The following table gives the density, Drude plasma energy, mean nearest-neighbour distance and density of states near the Fermi level of 8 crystals that contain silver, as calculated with PBEsol in VASP.

| crystal | density (g/cm³) | Drude plasma energy (eV) | mean nearest-neighbour distance (Å) | DOS within 0.2 eV of the Fermi level (states/eV per atom) |
|---|---|---|---|---|
| Al2Cu2Ag (R-3m) | 6.8 | 6.8 | 2.587 | 0.280 |
| Cu2AgPt (I-4m2) | 13.0 | 6.6 | 2.658 | 0.345 |
| Cu2AgAuSn2 (I4mm) | 10.4 | 7.0 | 2.670 | 0.314 |
| AgW2 (Fmmm) | 16.4 | 6.4 | 2.698 | 0.700 |
| NbAg (Cmme) | 9.8 | 5.8 | 2.764 | 0.596 |
| Ag3Ir (P-6m2) | 13.6 | 7.0 | 2.766 | 0.683 |
| Ti3Ag (I4/mmm) | 6.4 | 3.7 | 2.776 | 1.458 |
| AgAu (P3m1) | 15.1 | 8.5 | 2.858 | 0.274 |

Crystals with a higher density of states near the Fermi level generally had a lower Drude plasma energy. An exception to this tendency was Ag3Ir: its density of states near the Fermi level was higher than that of Cu2AgPt (0.683 states/eV per atom against 0.345 states/eV per atom), yet its Drude plasma energy was higher (7.0 eV against 6.6 eV).